The calculations covered 6 crystals of space group P6_3/mmc. They were done in SevenNet 0.13.0 with SevenNet-l3i5. The table records the formation energy and volume per atom for each.

```
crystal    formation energy (eV/atom)  volume per atom (Å³)
BaTaS3                          -1.50                24.085
GaCuSe2                         -0.22                23.482
LaRu3SiGe                       -0.59                17.465
NiPdGe                          -0.38                13.628
V2InC                           -0.39                13.474
NbN                             -0.91                11.095
```

BaTaS3 had the largest volume per atom in the table, 24.085 Å³. NbN had the smallest, 11.095 Å³. Knowing the formation energy did not help to predict the volume per atom here. The two were not clearly related.